### Table of effective electron mass and band gap for crystals that contain indium

CP2K 2026.2 calculations at the LDA level provide the effective electron mass and band gap listed here for 19 crystals that contain indium. Mean atomic masses in the table follow from the formulas and are not results of the calculations.

```
crystal         structure  mean atomic mass (u)  electron mass (mₑ)  band gap (eV)
GaInSe2             P-3m1                  85.6               0.069           0.34
YScIn2N4             P3m1                  52.4               0.160           0.83
GaInS2              P-6m2                  62.2               0.145           0.94
AlInCu2O4            P2/m                  41.6               0.569           1.05
YScInN3              I4mm                  48.5               0.258           0.48
Al3InSb2As2            Pm                  73.6               0.146           0.69
Y2Sc3InN6            C2/m                  42.6               0.304           0.56
ScGa2InO6           P-3m1                  39.5               0.307           2.13
ScInSiGeO7             P1                  33.9               0.455           3.35
GaIn3Cu4O8           C2/m                  49.8               0.469           0.34
Y2Sc4InN7              Cm                  40.8               0.315           0.40
InP           zinc blende                  72.9               0.040           0.51
Al2In2BAs5             Cm                  66.9               0.106           0.41
ScAlGa2In2N6           P1                  43.8               0.254           1.93
ScAlInN3               Cm                  38.1               0.273           1.93
In4Se3S                Cm                  91.0               0.070           0.33
AlIn3As2P2           Cmm2                  72.9               0.055           0.62
GaInAsP             P-4m2                  72.6               0.029           0.32
Sc3InSe3S3            R3m                  58.3               0.554           0.98
```

The largest effective electron mass in the table belongs to AlInCu2O4 (0.569 mₑ), the smallest to GaInAsP (0.029 mₑ). Mean atomic mass and effective electron mass tend to move in opposite directions here: a larger effective electron mass mostly comes with a lower mean atomic mass. Against the tendency, Sc3InSe3S3 has a larger effective electron mass than ScAlInN3 (0.554 mₑ against 0.273 mₑ) and still a mean atomic mass that is higher, 58.3 u against 38.1 u. A mean effective electron mass of 0.450 mₑ is found for the 4 crystals that contain oxygen, against 0.185 mₑ for the others.